Computed maximum atomic spin moment and gap between filled and empty levels of point defects in crystals that contain oxygen

Each row of the table is one of 11 point defects in crystals that contain oxygen, and the columns give the maximum atomic spin moment and gap between filled and empty levels. All values come from calculations with HSEsol, run in the unnamed plane-wave code. All crystal structures in this set come from an earlier relaxation with PBE.

| crystal | crystal structure | defect | max. spin moment of an atom (μB) | gap between filled and empty levels (eV) |
|---|---|---|---|---|
| HfGeO4 | Cmmm | Ge vacancy, cell of 47 atoms | 0.7 | 0.611 |
| BaSrTi2O6 | P4mm | Ti vacancy (6-fold site), cell of 29 atoms | 0.6 | 0.000 |
| SiO2 | Pna2_1 | Cu interstitial, cell of 25 atoms | 0.2 | 0.881 |
| SrMoO4 | I4_1/a | Sr vacancy, cell of 23 atoms | 0.5 | 0.434 |
| ScAl2InO6 | R3 | Al vacancy (site 2 of 2), cell of 39 atoms | 0.5 | 0.771 |
| ZrTiPb2O6 | Pmm2 | In-doped, cell of 30 atoms | 0.2 | 1.167 |
| Ba4Ti2PtO10 | Cmce | Nb-doped, cell of 34 atoms | 0.4 | 1.922 |
| MgTiO3 | R-3 | Li-doped, cell of 40 atoms | 0.1 | 0.000 |
| Si3GeO8 | Immm | Fe-doped, cell of 36 atoms | 1.7 | 1.751 |
| LaHf2AgO6 | Pmn2_1 | N-doped, cell of 40 atoms | 0.5 | 1.795 |
| Sr2ZrHfO6 | I4/m | N-doped, cell of 30 atoms | 0.7 | 0.000 |

Among the crystals, 3 contain strontium. Their mean gap between filled and empty levels is 0.145 eV, compared with 1.112 eV for the others. The gap between filled and empty levels does not follow the maximum atomic spin moment in any clear way here.